The following table summarises the density of states near the Fermi level, maximum shift of a host atom and defect formation energy of 18 point defects in crystals that contain tellurium, each calculated with r2SCAN as implemented in the unnamed plane-wave code.

| crystal | crystal structure | defect | DOS within 0.4 eV of the Fermi level (states/eV per atom) | max. shift of a host atom (Å) | defect formation energy (eV) |
|---|---|---|---|---|---|
| Cu2SiTe3 | Imm2 | Cu-on-Si antisite, cell of 30 atoms | 0.327 | 0.08 | -0.14 |
| ReMoTe2S2 | Imm2 | Te vacancy (next to 2 Mo and 1 Re), cell of 23 atoms | 0.328 | 0.12 | 1.76 |
| Ag2Te | P2_1/c | Ag vacancy (8-fold site), cell of 23 atoms | 0.298 | 0.15 | 0.28 |
| MoTe2 | – | Te vacancy (site 2 of 2), sheet, cell of 35 atoms | 0.265 | 0.16 | 1.86 |
| Sb3Te2 | R-3m | Te vacancy, cell of 64 atoms | 0.461 | 0.16 | 0.33 |
| PdTe2 | CdI2 type | Te vacancy, cell of 26 atoms | 0.487 | 0.20 | 1.36 |
| PtTeSe | P3m1 | Se vacancy, cell of 26 atoms | 0.283 | 0.22 | 1.67 |
| Re3MoTe4S4 | R3m | S-on-Re antisite, cell of 48 atoms | 0.289 | 0.23 | 3.12 |
| NiTe | NiAs type | Te-on-Ni antisite, +0.5% biaxial strain in the (0001) plane, cell of 32 atoms | 0.607 | 0.25 | 3.17 |
| Ag3BiTe4 | C2/m | Te vacancy (next to 4 Ag and 2 Bi), cell of 23 atoms | 0.353 | 0.26 | 0.95 |
| TaTeS | F-43m | Ta interstitial, cell of 25 atoms | 0.382 | 0.27 | -1.07 |
| NbWTe4 | – | Nb-on-Te antisite (next to 2 Nb and 1 W), sheet, cell of 36 atoms | 0.430 | 0.30 | 2.35 |
| CoTe2 | Pnnm | Te vacancy, cell of 23 atoms | 0.645 | 0.32 | 1.20 |
| Zr2TiTe6 | – | Zr-on-Te antisite (next to 2 Ti and 1 Zr), sheet, cell of 27 atoms | 0.528 | 0.42 | 2.67 |
| PtTe2 | CdI2 type | H interstitial, cell of 28 atoms | 0.331 | 0.54 | 0.85 |
| AlCd2AgTe4 | Pmm2 | Al interstitial, cell of 33 atoms | 0.113 | 0.66 | 1.91 |
| Cd3Te2Se | C2 | Te-on-Cd antisite (next to 2 Se and 2 Te), cell of 24 atoms | 0.033 | 1.00 | 2.10 |
| In4Te3O3 | Cm | In vacancy (site 3 of 4), cell of 29 atoms | 0.185 | 1.34 | 2.70 |

No clear trend links the defect formation energy to the density of states near the Fermi level in this table. The density of states near the Fermi level is highest for the Te vacancy in CoTe2 (0.645 states/eV per atom) and lowest for the Te-on-Cd antisite in Cd3Te2Se (0.033 states/eV per atom). The Cu-on-Si antisite in Cu2SiTe3 and the Te vacancy in ReMoTe2S2 have nearly the same density of states near the Fermi level (0.327 states/eV per atom and 0.328 states/eV per atom), but their defect formation energy differs clearly: -0.14 eV for the Cu-on-Si antisite in Cu2SiTe3 and 1.76 eV for the Te vacancy in ReMoTe2S2. Each defect is neutral, and its energy is computed for atoms exchanged with the pure elements.